Computed band gaps for crystals of space group R-3c that contain oxygen

The following table holds band gaps of 11 crystals of space group R-3c that contain oxygen, as computed with LDA in CP2K 2026.2. We take structures that were relaxed beforehand with r2SCAN, not with the method of these calculations. Unlike the other columns, the mean atomic mass is read off the formula rather than computed. Calculations with LDA usually underestimate band gaps compared with measured ones.

| crystal | mean atomic mass (u) | band gap (eV) |
|---|---|---|
| Al2O3 | 20 | 6.132 |
| CaCO3 | 20 | 4.972 |
| GaBO3 | 26 | 4.066 |
| LaGaO3 | 51 | 3.477 |
| InBO3 | 35 | 2.726 |
| Ga2O3 | 37 | 2.600 |
| CdCO3 | 34 | 2.597 |
| TlBO3 | 53 | 0.660 |
| LaCoO3 | 49 | 0.000 |
| Zr3O | 72 | 0.000 |
| LaFeO3 | 49 | 0.000 |

The mean atomic mass and the band gap tend to move in opposite directions: a higher mean atomic mass usually comes with a smaller band gap. Compare LaGaO3 with CdCO3: the mean atomic mass of LaGaO3 is higher (51 u against 34 u), and still its band gap is larger, at 3.477 eV against 2.597 eV. The band gap declines steadily down the group: GaBO3 4.066 eV, InBO3 2.726 eV, TlBO3 0.660 eV. Only one element differs between neighbours.